### Results for crystals that contain zirconium: mean nearest-neighbour distance, density and formation energy

We calculated the mean nearest-neighbour distance, density and formation energy of 9 crystals that contain zirconium. The calculations used r2SCAN+rVV10 and were run in VASP. Unlike the other columns, the mean atomic mass was not calculated. It is taken from the formula.

```
crystal      structure  mean nearest-neighbour distance (Å)  density (g/cm³)  formation energy (eV/atom)  mean atomic mass (u)
ZrAl3       Cu3Au type                                2.883             4.22                      -0.510                    43
ZrTiAl6         P4/nmm                                2.774             3.83                      -0.484                    38
ZrTiGe          P4/nmm                                2.643             6.38                      -0.494                    71
Zr2TiSe4S2       P-3m1                                2.609             4.80                      -1.527                    68
ZrPtSe4          P-3m1                                2.603             7.07                      -1.008                   100
ZrTiSe4           P2/m                                2.595             5.26                      -1.423                    76
ZrFe2Si2        I4/mmm                                2.362             6.37                      -0.513                    52
Zr2SN2           P-3m1                                2.271             5.55                      -2.089                    49
ZrTiPb2O6       P4/mmm                                2.144             8.13                      -2.697                    65
```

In general, a higher formation energy goes with a larger mean nearest-neighbour distance. ZrFe2Si2 and Zr2TiSe4S2 go against this. ZrFe2Si2 has a higher formation energy (-0.513 eV/atom against -1.527 eV/atom), yet its mean nearest-neighbour distance is smaller (2.362 Å against 2.609 Å).